### Crystals of three elements: volumes per atom

Take 18 crystals of three elements. Their volumes per atom were worked out with PBEsol in VASP 6.6.1, and that is what the table shows. We didn't calculate the mean atomic mass. You can read it off the chemical formula.

| crystal | structure | mean atomic mass (u) | volume per atom (Å³) |
|---|---|---|---|
| BaMgIn3 | I-4m2 | 101.2 | 28.510 |
| Tl4AsF | R-3m | 151.9 | 25.482 |
| Cd2TeSe | C2/m | 107.8 | 24.778 |
| Mg4Te3Se | P-6m2 | 69.9 | 24.411 |
| LaIn5Ir | P4/mmm | 129.3 | 23.568 |
| Mg4SiGe | R-3m | 33.0 | 21.250 |
| Cs2MnH6 | Fm-3m | 36.3 | 19.093 |
| Ag4TeS5 | I4/m | 71.9 | 18.491 |
| ZrHf3Si4 | Cmc2_1 | 92.4 | 16.835 |
| Ag6AsP | P4/mmm | 94.1 | 16.558 |
| Pd6Si5Ge | P4mm | 71.0 | 14.207 |
| CrWO6 | P4/nmm | 41.5 | 13.872 |
| CuAgRu2 | P2/m | 93.4 | 13.714 |
| Si5Ge2C3 | P3m1 | 32.2 | 13.512 |
| Ti3NbCo8 | R3m | 59.0 | 11.804 |
| AlCuO2 | I-42d | 30.6 | 10.854 |
| MnFe3Ni4 | P2/m | 57.2 | 10.757 |
| B4AsN3 | Pmm2 | 20.0 | 7.545 |

BaMgIn3 comes out with the largest volume per atom in the table, 28.510 Å³, while B4AsN3 has the smallest, 7.545 Å³. There is a tendency here: where the mean atomic mass is higher, the volume per atom is usually larger too.

An exception is CuAgRu2: its mean atomic mass is higher than that of Mg4SiGe (93.4 u against 33.0 u), yet its volume per atom is smaller (13.714 Å³ against 21.250 Å³). Another exception shows up when you put Ag6AsP next to Mg4Te3Se. The mean atomic mass of Ag6AsP is higher, 94.1 u to 69.9 u, while its volume per atom is smaller, 16.558 Å³ to 24.411 Å³. Mg4Te3Se and Pd6Si5Ge have nearly the same mean atomic mass, 69.9 u and 71.0 u, yet their volumes per atom are clearly apart, at 24.411 Å³ and 14.207 Å³. The 3 crystals that contain magnesium have a mean volume per atom of 24.724 Å³, while the others average 16.071 Å³.